### Outward shift of the neighbours, defect formation energy and maximum shift of a host atom of point defects in crystals that contain antimony

The outward shift of the neighbours, defect formation energy and maximum shift of a host atom shown here for 11 point defects in crystals that contain antimony were not measured but calculated, with PBE+D3(BJ) as implemented in VASP.

| crystal | crystal structure | defect | mean outward shift of neighbours (Å) | defect formation energy (eV) | max. shift of a host atom (Å) |
|---|---|---|---|---|---|
| BiSbTe2Se | R3m | Bi vacancy, +2.4% biaxial strain in the (0001) plane, cell of 34 atoms | 0.063 | 2.660 | 0.135 |
| BiSb3Te4Se2 | Pm | Te vacancy (next to 1 Bi and 5 Sb), cell of 29 atoms | -0.137 | 1.720 | 0.462 |
| BiSb5Te6Se3 | Cm | Bi-on-Te antisite (site 3 of 6), cell of 30 atoms | -0.118 | 0.432 | 0.150 |
| Sb2TeSe2 | R3m | Sb-on-Te antisite, +2% biaxial strain in the (0001) plane, cell of 35 atoms | -0.129 | 0.689 | 0.153 |
| Sb4Te5Se | Pm | Se-on-Te antisite (site 5 of 5), cell of 30 atoms | -0.086 | -0.210 | 0.116 |
| Sb4Te3Se3 | P-1 | Se vacancy (3-fold site), cell of 29 atoms | -0.158 | 1.645 | 0.458 |
| BiSb3Te6 | R3m | Bi-on-Sb antisite (site 1 of 3), cell of 30 atoms | 0.055 | -0.250 | 0.075 |
| SbSeI | Pnma | Se vacancy, cell of 23 atoms | -0.198 | 1.471 | 0.525 |
| BiSbTe3 | R3m | Sb vacancy, cell of 34 atoms | -0.045 | 1.883 | 0.131 |
| BiSbTeSe2 | R3m | Sb-on-Te antisite, cell of 35 atoms | -0.068 | 1.054 | 0.096 |
| Sb6Te8Se | Cm | Se-on-Sb antisite (site 2 of 4), cell of 30 atoms | 0.027 | 0.996 | 0.362 |

- On the whole, the outward shift of the neighbours decreased as the maximum shift of a host atom increased, so that crystals with a larger maximum shift of a host atom mostly had a smaller outward shift of the neighbours.
- An exception to this tendency was the Bi vacancy in BiSbTe2Se: its maximum shift of a host atom was larger than that of the Sb-on-Te antisite in BiSbTeSe2 (0.135 Å against 0.096 Å), yet its outward shift of the neighbours was larger (0.063 Å against -0.068 Å).
- The tendency was also broken by the Se-on-Sb antisite in Sb6Te8Se, whose maximum shift of a host atom of 0.362 Å was larger than the 0.116 Å of the Se-on-Te antisite in Sb4Te5Se, even though its outward shift of the neighbours was larger, at 0.027 Å compared with -0.086 Å for the Se-on-Te antisite in Sb4Te5Se.
- Separating the 6 crystals that contain bismuth from the others gave a mean maximum shift of a host atom of 0.175 Å for the former and 0.323 Å for the latter.

The defects were treated as neutral, and their energies referred to atoms exchanged with the pure elements.